## Calculated net spin moments per atom of crystals that contain zirconium

The following table reports calculated net spin moments per atom for 6 crystals that contain zirconium, obtained with LDA in CP2K. All calculations were performed on structures that had previously been relaxed with PBE. The mean atomic mass is included for reference and is fixed by the formula, independent of the calculations.

```
crystal            mean atomic mass (u)  net moment per atom (μB)
ZrCoH3 (Cmcm)                      30.6                     0.097
ZrTiMn2O6 (R3)                     34.5                     1.000
ZrTiNi2O6 (R3)                     35.2                     0.400
Zr4Cr2C3N3 (P4mm)                  45.6                     0.000
Zr2FeSe2S2 (Cm)                    65.8                     0.289
Zr6MnTe2 (P-62m)                   95.3                     0.159
```

Among the crystals considered, ZrTiMn2O6 has the largest net spin moment per atom (1.000 μB), whereas Zr4Cr2C3N3 has the smallest net spin moment per atom (0.000 μB). The net spin moment per atom does not follow the mean atomic mass in any clear way across the table. Whether all of these crystals can actually be made is not something these calculations can show, and some are known only on paper.